What follows is a table of 6 crystals of space group Fm-3m that contain fluorine together with their minimum direct gaps. The values are not measured but calculated, using LDA as implemented in SIESTA 5.4.2. Before these calculations were made, the structures had been relaxed with a different method, r2SCAN. Of the quantities in the table, only the mean atomic mass is not a calculated result, being given by the formula of each crystal.

| crystal | mean atomic mass (u) | minimum direct gap (eV) |
|---|---|---|
| KLi2InF6 | 28.18 | 4.4 |
| Rb2KInF6 | 43.88 | 5.2 |
| KInAg2F6 | 48.36 | 2.5 |
| Rb2NaAlF6 | 33.49 | 6.8 |
| K2NaAlF6 | 24.22 | 6.9 |
| Cs2NaAlF6 | 42.98 | 6.7 |

Comparing the minimum direct gap with the mean atomic mass, one finds that a larger minimum direct gap goes with a lower mean atomic mass in most of the table. Compare Cs2NaAlF6 and KLi2InF6. Although the minimum direct gap of Cs2NaAlF6 is larger (6.7 eV against 4.4 eV), its mean atomic mass (42.98 u) is higher than the 28.18 u of KLi2InF6. The minimum direct gap decreases throughout the series K2NaAlF6 6.9 eV, Rb2NaAlF6 6.8 eV, Cs2NaAlF6 6.7 eV, in which one element descends its group of the periodic table.